**Calculated maximum zone-centre phonon frequency without LO shift, longitudinal speed of sound and minimum optical phonon frequency of crystals that contain hafnium**

The table below lists the maximum zone-centre phonon frequency without LO shift, longitudinal speed of sound and minimum optical phonon frequency of 8 crystals that contain hafnium, all calculated with PET-OMat-S in UPET.

```
crystal,"max. phonon at Γ, no LO shift (cm⁻¹)",longitudinal speed of sound (km/s),min. optical phonon at Γ (cm⁻¹)
Hf7V (P-6m2),221.26,3.67,30.61
Hf5S4 (I4/m),298.59,4.25,90.19
HfTiGa4 (Pmmm),253.53,4.37,61.95
HfAl2W3C2 (P3m1),657.24,5.20,55.35
Hf5TaN6 (P2/m),530.89,5.59,82.65
HfCrN2 (P4/mmm),517.03,6.22,117.59
ZrHfTi2Si4 (Pm),413.55,6.61,133.96
Zr5Hf2N7 (C2/m),503.52,6.78,101.76
```

The longitudinal speed of sound ranges from 3.67 km/s for Hf7V up to 6.78 km/s for Zr5Hf2N7. Crystals with a higher minimum optical phonon frequency tend to have a higher longitudinal speed of sound as well. You can see an exception in Hf5S4 and HfAl2W3C2: Hf5S4 has the higher minimum optical phonon frequency of the two, 90.19 cm⁻¹ compared with 55.35 cm⁻¹, and still its longitudinal speed of sound (4.25 km/s) is lower than that of HfAl2W3C2 (5.20 km/s). If we split the table into the 3 crystals that contain nitrogen and the remaining ones, the mean longitudinal speed of sound is 6.20 km/s for the first group and 4.82 km/s for the second.